Crystals that contain bromine: calculated effective electron mass and mean nearest-neighbour distance

For 11 crystals that contain bromine, we calculated the effective electron mass and mean nearest-neighbour distance with r2SCAN, using VASP 6.6.1, and the results are collected in the table below. Unlike the other columns, the mean atomic mass comes from the formula rather than from the calculations.

```
crystal               structure  mean atomic mass (u)  electron mass (mₑ)  mean nearest-neighbour distance (Å)
CsRbBr2O6                   R3m                  47.4               0.838                                1.965
Pb2CBr2O3                P4/mbm                  79.3               0.526                                2.029
Ag5Br4F                  I4/mmm                  87.8               0.253                                2.592
CsCu2Br3                   Cmcm                  83.3               0.354                                2.670
Rb2K2Br2O                I4/mmm                  60.7               0.400                                2.889
Rb2TeBr6                  Fm-3m                  86.4               0.413                                2.964
Cs2SnPbBr2Cl4            I4/mmm                  89.3               0.191                                3.050
CsSnIBrCl                  Pmm2                  98.8               0.220                                3.080
CsSnBr3        cubic perovskite                  98.3               0.131                                3.151
CsSnI2Br                   Imma                 117.1               0.088                                3.265
CsPbI2Br                 P4/mmm                 134.8               0.186                                3.325
```

The mean atomic mass and the effective electron mass largely run against each other, so a higher mean atomic mass mostly comes with a smaller effective electron mass. An exception is Pb2CBr2O3: its mean atomic mass is higher than that of Rb2K2Br2O (79.3 u against 60.7 u), yet its effective electron mass is larger (0.526 mₑ against 0.400 mₑ). Of the entries, 3 crystals contain oxygen, and their mean effective electron mass is 0.588 mₑ, whereas the remaining crystals average 0.229 mₑ.